The table lists the formation energy and mean nearest-neighbour distance of 13 crystals that contain antimony. All values were calculated with r2SCAN in VASP 6.6.1.

| crystal | structure | formation energy (eV/atom) | mean nearest-neighbour distance (Å) |
|---|---|---|---|
| Sr2Ti2Sb2OF2 | I4/mmm | -2.48 | 2.428 |
| CaSb2O6 | P-31m | -2.14 | 2.040 |
| Ga6SbAs2P3 | Pm | -0.41 | 2.398 |
| Al6Sb2P3N | P3m1 | -0.41 | 2.320 |
| Al3Ga3Sb4As2 | Cm | -0.32 | 2.531 |
| Al2Ga3Sb4As | Cm | -0.28 | 2.585 |
| Mg2Cu2SnSb | Pmn2_1 | -0.27 | 2.659 |
| In4Sb2AsP | Pm | -0.27 | 2.655 |
| Ga4Sb3As | Amm2 | -0.26 | 2.562 |
| CdSb | Pbca | -0.10 | 2.828 |
| MgGeSb2 | R3m | -0.03 | 2.670 |
| Ag12Sn3Sb | Pmm2 | 0.02 | 2.949 |
| GaIn3Ag3Sb | Pm | 0.06 | 2.795 |

Sorted by formation energy, the table starts with Sr2Ti2Sb2OF2 at -2.48 eV/atom. It ends with GaIn3Ag3Sb at 0.06 eV/atom. In most pairs of crystals, the one with the larger mean nearest-neighbour distance also has the higher formation energy. Sr2Ti2Sb2OF2 does not fit this pattern when set beside Al6Sb2P3N. Its mean nearest-neighbour distance is larger, 2.428 Å against 2.320 Å. Its formation energy is lower, -2.48 eV/atom against -0.41 eV/atom. Sr2Ti2Sb2OF2 and Ga6SbAs2P3 have nearly the same mean nearest-neighbour distance, 2.428 Å and 2.398 Å. Their formation energies differ clearly, -2.48 eV/atom against -0.41 eV/atom.